We calculate densities for 18 crystals that contain carbon with PBEsol, running Quantum ESPRESSO 7.5, and list the results below. The column of mean atomic mass comes from the chemical formula alone.

```
crystal              mean atomic mass (u)  density (g/cm³)
CO2 (P6_222)                        14.67              3.0
Si6GeCO16 (P-4)                     21.21              2.6
TiSi3C4 (P-4m2)                     22.52              3.4
Si5C (P-3m1)                        25.41              2.6
Si7C (Cm)                           26.08              2.5
Ti2CN (Pmmn)                        30.44              5.3
Ti3CN2 (C2/c)                       30.60              5.4
TaSi5C6 (P3m1)                      32.79              5.0
K12TeSeC2 (P2/m)                    43.74              1.7
Nb3B2C (Amm2)                       52.06              7.3
Zr3CN2 (P-3m1)                      52.28              7.2
Zr5CN4 (I4/m)                       52.42              7.3
Mn6AlAuC2 (P4/mmm)                  57.76              8.6
Hf3Ti3CN5 (P2/m)                    63.43             10.0
TaNb3C4 (Pmmm)                      63.46              9.6
Ti3Ta3Al2C4 (P-3m1)                 65.70              8.6
GePb5C4 (R3m)                      115.67              9.3
Au4C3 (R-3m)                       117.70             13.9
```

We see a general tendency for a higher density to go with a higher mean atomic mass. Not every pair follows the pattern. For TiSi3C4 and K12TeSeC2, the densities are 3.4 g/cm³ and 1.7 g/cm³, so TiSi3C4 has the higher density, yet the mean atomic masses are 22.52 u and 43.74 u, and the mean atomic mass of TiSi3C4 is the lower one. K12TeSeC2 is the less dense of the two although its atoms are heavier. They take up more room, 42.0 Å³ per atom against 11.0 Å³ for TiSi3C4, and since density is the mean atomic mass over the volume per atom, that accounts for it. The 5 crystals that contain silicon have a mean density of 3.2 g/cm³. The others average 7.5 g/cm³.

Whether each of these crystals can actually be made does not follow from the calculations, and some are known only on paper.